## Longitudinal speed of sound and heat capacity at 300 K of crystals of space group P4/mmm: calculated values

Using UPET 0.3.1 and PET-OMAD-S, we determined the longitudinal speed of sound and heat capacity at 300 K of 11 crystals of space group P4/mmm. The table summarizes these results.

| crystal | longitudinal speed of sound (km/s) | isobaric heat capacity at 300 K (J/(K·mol of atoms)) |
|---|---|---|
| CsRbF2 | 3.145 | 26.0 |
| La2PTe | 3.879 | 25.3 |
| AuPd | 3.751 | 24.8 |
| Sr2SeS | 4.569 | 24.4 |
| Ca2SeS | 5.533 | 24.0 |
| SrCaS2 | 5.660 | 23.9 |
| Mg2SeS | 6.116 | 23.9 |
| CaMgS2 | 6.875 | 23.7 |
| ScTiRu2 | 5.707 | 23.4 |
| Y2PS | 5.904 | 23.0 |
| TiNbH4 | 5.843 | 9.7 |

The extremes of the heat capacity at 300 K were 26.0 J/(K·mol of atoms) for CsRbF2 and 9.7 J/(K·mol of atoms) for TiNbH4. Across the table, the longitudinal speed of sound mostly decreased where the heat capacity at 300 K increased. Against this tendency, the heat capacity at 300 K of CaMgS2 (23.7 J/(K·mol of atoms)) exceeded that of TiNbH4 (9.7 J/(K·mol of atoms)), while the longitudinal speed of sound of CaMgS2, at 6.875 km/s, was higher than that of TiNbH4, at 5.843 km/s. A further exception was found for Mg2SeS and ScTiRu2: Mg2SeS had the higher heat capacity at 300 K (23.9 J/(K·mol of atoms) against 23.4 J/(K·mol of atoms)), yet its longitudinal speed of sound of 6.116 km/s was higher than the 5.707 km/s of ScTiRu2.